## Crystals of three elements: c-axis thermal expansion coefficient at 300 K, Young's modulus and effective electron mass

Here we compare 7 crystals of three elements by their c-axis thermal expansion coefficient at 300 K, Young's modulus and effective electron mass. Every value comes from an r2SCAN calculation in VASP.

| crystal | structure | c-axis thermal expansion coefficient at 300 K (×10⁻⁶/K) | Young's modulus (GPa) | electron mass (mₑ) |
|---|---|---|---|---|
| K2PdCl4 | P4/mmm | 56 | 23 | 1.074 |
| K2PtCl4 | P4/mmm | 58 | 23 | 0.916 |
| Sc2InN3 | P-3m1 | 9 | 321 | 0.539 |
| Sc2AlN3 | P-3m1 | 8 | 387 | 0.335 |
| B2SbAs | R3m | 4 | 246 | 0.296 |
| YSc2N3 | P-3m1 | 8 | 352 | 0.223 |
| Al2SbAs | R3m | 4 | 94 | 0.131 |

Crystals with a larger effective electron mass mostly have a larger c-axis thermal expansion coefficient at 300 K as well. With an effective electron mass of 1.074 mₑ, K2PdCl4 outranks K2PtCl4 at 0.916 mₑ. Its c-axis thermal expansion coefficient at 300 K, however, comes out smaller: 56 ×10⁻⁶/K for K2PdCl4 against 58 ×10⁻⁶/K for K2PtCl4. On average, the c-axis thermal expansion coefficient at 300 K comes to 8 ×10⁻⁶/K for the 3 crystals that contain scandium and to 30 ×10⁻⁶/K for the rest.